Below are the Poisson's ratio and elastic constant C13 of 8 crystals of space group P4/mmm. They come from PET-OMAD-S calculations in UPET 0.3.1. The column for mean atomic mass is derived from the formula rather than calculated. These calculations do not show whether all of these crystals can be made. Some exist only on paper.

| crystal | mean atomic mass (u) | Poisson's ratio | C13 (GPa) |
|---|---|---|---|
| SnSF2 | 47.2 | 0.260 | 0.8 |
| ZrNbCN | 52.5 | 0.256 | 106.5 |
| Ca2CdSnS4 | 54.9 | 0.278 | 26.6 |
| Li2GaPb | 72.7 | 0.286 | 26.7 |
| Zr3Pd5 | 100.7 | 0.376 | 110.1 |
| NaSc2HgTe4 | 103.0 | 0.320 | 31.2 |
| TiAlW2 | 110.6 | 0.355 | 120.3 |
| SnPb3Te3Se | 150.3 | 0.280 | 1.3 |

Mean atomic mass and Poisson's ratio mostly rise together. A higher mean atomic mass usually comes with a higher Poisson's ratio. SnPb3Te3Se and Zr3Pd5 go against this trend. The mean atomic mass of SnPb3Te3Se is higher (150.3 u against 100.7 u). Yet its Poisson's ratio is lower: 0.280 against 0.376. The Poisson's ratio ranges from 0.256 for ZrNbCN to 0.376 for Zr3Pd5.